The calculations covered 9 crystals of space group F-43m that contain oxygen. They were done in GPAW with PBE. The table records the lattice parameter a, effective electron mass and minimum direct gap for each.

```
crystal     a (Å)  electron mass (mₑ)  minimum direct gap (eV)
SrTaSbO6    7.934                 0.4                     2.82
KLaMgWO6    7.966                 1.2                     2.64
SrYTaZnO6   8.002                 0.8                     2.89
BaCaMgTeO6  8.055                 0.4                     2.24
CaZrTiPbO6  8.078                 0.7                     2.51
BaCaZrTiO6  8.135                 0.6                     2.39
RbSrLaMoO6  8.620                 0.7                     1.91
RbSrLaWO6   8.637                 0.7                     2.58
ZnIn4CdO8   9.173                 0.2                     1.05
```

Lattice parameter a and minimum direct gap tended to move in opposite directions. A larger lattice parameter a usually came with a smaller minimum direct gap. Compare RbSrLaWO6 with BaCaMgTeO6. The lattice parameter a of RbSrLaWO6 was 8.637 Å, that of BaCaMgTeO6 was 8.055 Å. The minimum direct gap came to 2.58 eV and 2.24 eV. So the minimum direct gap of RbSrLaWO6 was larger, against the tendency. Of all the crystals, ZnIn4CdO8 reached the largest lattice parameter a: 9.173 Å. SrTaSbO6 had the smallest lattice parameter a: 7.934 Å.